## Calculated density and shear modulus of crystals that contain mercury

For this exercise, 19 crystals that contain mercury were calculated with Stillinger-Weber in LAMMPS, and the table gives their density and shear modulus. The mean atomic mass in the table is simply derived from the formula of each crystal.

```
crystal               density (g/cm³)  mean atomic mass (u)  shear modulus (GPa)
Cd4HgS5 (P6_3mc)                 5.41                 81.05                37.64
Cd5HgSeS5 (P31m)                 5.47                 83.49                36.62
Zn7HgSe4S4 (Pm)                  5.19                 68.90                32.44
Zn2Cd2HgSe3S2 (Cm)               5.80                 85.72                31.56
Zn2CdHg5Se4S4 (Amm2)             6.98                105.64                25.71
Zn5HgSe6 (P3m1)                  5.87                 83.44                25.67
Zn2CdHgTe2Se2 (Pc)               6.32                107.11                23.34
CdHg2Se3 (Cmc2_1)                7.42                125.08                22.48
ZnHg4Se3S2 (Imm2)                7.54                116.88                22.37
Cd3Hg2Te3S2 (Cm)                 6.56                118.53                21.73
Zn4Hg2Te4SeS (C2)                6.44                107.01                20.85
ZnHg4Se5 (R3m)                   7.79                126.26                19.85
Hg5TeSeS3 (Imm2)                 7.96                130.57                19.10
Hg4TeSe2S (Pm)                   8.13                140.00                18.06
Cd3Hg3Te5Se (Cm)                 6.97                138.00                17.68
Zn3CdHg4Te8 (Cm)                 7.00                133.23                17.44
Hg4TeSe2S (P3m1)                 8.14                140.00                17.23
Zn2CdHg3Te6 (P1)                 6.99                134.21                17.06
Zn2CdHg7Te10 (P1)                7.45                146.17                15.89
```

If we order the crystals by mean atomic mass, the shear modulus mostly falls along the list. A case that runs against it is CdHg2Se3, whose mean atomic mass of 125.08 u exceeds the 107.01 u of Zn4Hg2Te4SeS, while its shear modulus of 22.48 GPa is higher than the value for Zn4Hg2Te4SeS, 20.85 GPa. Splitting the table helps: the 10 crystals that contain tellurium average 18.84 GPa in shear modulus, while the others average 28.26 GPa.